Calculated distance to the site's neighbours and change in volume per atom of iodine-doped crystals

Using UPET 0.3.1, the distance to the site's neighbours and change in volume per atom of 11 iodine-doped crystals were calculated with PET-OMat-S+D3(BJ). The results are tabulated below.

```json
[
  {"crystal": "InBi3Se3S3", "crystal structure": "Cm", "defect": "I-doped, cell of 30 atoms", "mean distance to neighbours (Å)": 3.259, "change in volume (%)": 1.838},
  {"crystal": "ZrSnS4", "crystal structure": "P3m1", "defect": "I-doped, cell of 36 atoms", "mean distance to neighbours (Å)": 3.012, "change in volume (%)": 1.867},
  {"crystal": "CdSe", "crystal structure": "rock salt", "defect": "I-doped, cell of 32 atoms", "mean distance to neighbours (Å)": 3.001, "change in volume (%)": 1.827},
  {"crystal": "In2SeS", "crystal structure": "P-6m2", "defect": "I-doped, cell of 32 atoms", "mean distance to neighbours (Å)": 2.944, "change in volume (%)": 1.560},
  {"crystal": "Hf5Se2S8", "crystal structure": "P-3m1", "defect": "I-doped, cell of 45 atoms", "mean distance to neighbours (Å)": 2.943, "change in volume (%)": 0.707},
  {"crystal": "Mg2TeSe", "crystal structure": "P-4m2", "defect": "I-doped, cell of 32 atoms", "mean distance to neighbours (Å)": 2.921, "change in volume (%)": 0.637},
  {"crystal": "Hf2PtS6", "crystal structure": "P-3m1", "defect": "I-doped, cell of 36 atoms", "mean distance to neighbours (Å)": 2.910, "change in volume (%)": 2.266},
  {"crystal": "ZnHgSeS", "crystal structure": "P3m1", "defect": "I-doped, cell of 36 atoms", "mean distance to neighbours (Å)": 2.852, "change in volume (%)": 1.877},
  {"crystal": "WTeS", "crystal structure": "P-3m1", "defect": "I-doped, −2.25% biaxial strain in the (0001) plane, cell of 24 atoms", "mean distance to neighbours (Å)": 2.741, "change in volume (%)": -0.025},
  {"crystal": "Mo2Se3S", "crystal structure": "P3m1", "defect": "I-doped, cell of 24 atoms", "mean distance to neighbours (Å)": 2.718, "change in volume (%)": 1.827},
  {"crystal": "PtSnS4", "crystal structure": "P-3m1", "defect": "I-doped, cell of 24 atoms", "mean distance to neighbours (Å)": 2.716, "change in volume (%)": 4.511}
]
```

Within this set, the change in volume per atom and the distance to the site's neighbours vary without a clear connection.